Calculated mean nearest-neighbour distance, Fermi velocity, maximum zone-centre phonon frequency without LO shift and density in crystals of three elements

This table covers 19 crystals of three elements. For each crystal it gives mean nearest-neighbour distance, Fermi velocity, maximum zone-centre phonon frequency without LO shift and density, as calculated with PBE in CP2K.

| crystal | structure | mean nearest-neighbour distance (Å) | mean Fermi velocity (×10⁵ m/s) | max. phonon at Γ, no LO shift (cm⁻¹) | density (g/cm³) |
|---|---|---|---|---|---|
| AgAuBi2 | Immm | 2.9154 | 7.747 | 145.64 | 11.204 |
| Y2GaAg | P4/mmm | 3.1209 | 3.414 | 146.34 | 6.249 |
| ScInGe | half-Heusler | 2.9122 | 4.144 | 175.74 | 5.074 |
| Sc2PBr | P4/mmm | 2.9067 | 2.625 | 195.23 | 4.410 |
| CoNiTe2 | P-3m1 | 2.6523 | 3.177 | 200.39 | 8.321 |
| YAuTe2 | R3m | 2.8633 | 2.003 | 204.53 | 6.219 |
| AlInTe2 | R-3m | 2.9915 | 6.887 | 258.02 | 5.599 |
| TaAl2W | P4/mmm | 2.7799 | 4.845 | 318.17 | 10.807 |
| TiVGe2 | Pmm2 | 2.6698 | 3.815 | 328.35 | 6.519 |
| Ta2SiC | P4/mmm | 2.4083 | 6.844 | 484.63 | 11.889 |
| Ti2CN | P4/mmm | 2.1456 | 5.910 | 594.34 | 5.116 |
| WMoN2 | P-3m1 | 2.1781 | 7.250 | 595.74 | 12.593 |
| FeCoN2 | P-4m2 | 1.8272 | 3.202 | 655.17 | 6.209 |
| YTaC2 | R-3m | 2.3098 | 5.716 | 664.49 | 9.280 |
| TiVC2 | P4/mmm | 2.1105 | 4.252 | 676.77 | 5.360 |
| MoSiC2 | P-4m2 | 1.9485 | 3.680 | 695.88 | 5.159 |
| ScBN2 | P4/mmm | 2.1078 | 4.474 | 698.96 | 3.709 |
| AlWN2 | P-3m1 | 2.0672 | 7.195 | 705.79 | 10.642 |
| WSiC2 | P3m1 | 1.9382 | 4.655 | 766.54 | 8.374 |

Where the mean nearest-neighbour distance is larger, the maximum zone-centre phonon frequency without LO shift is usually lower. The tendency fails for ScBN2 and FeCoN2. The mean nearest-neighbour distance is 2.1078 Å for ScBN2 and 1.8272 Å for FeCoN2. The maximum zone-centre phonon frequency without LO shift is 698.96 cm⁻¹ for ScBN2 and 655.17 cm⁻¹ for FeCoN2, so that of ScBN2 is higher. The tendency also fails for AlInTe2 and Sc2PBr. AlInTe2 has the larger mean nearest-neighbour distance, with 2.9915 Å compared with 2.9067 Å. Its maximum zone-centre phonon frequency without LO shift of 258.02 cm⁻¹ is nonetheless higher than the value of 195.23 cm⁻¹ for Sc2PBr. The maximum zone-centre phonon frequency without LO shift ranges from 145.64 cm⁻¹ for AgAuBi2 to 766.54 cm⁻¹ for WSiC2. Crystals that contain carbon number 6. Their maximum zone-centre phonon frequency without LO shift averages 647.11 cm⁻¹. The rest average 356.01 cm⁻¹.

Measured volumes are usually a little smaller than those from PBE. Densities from PBE are thus slightly low.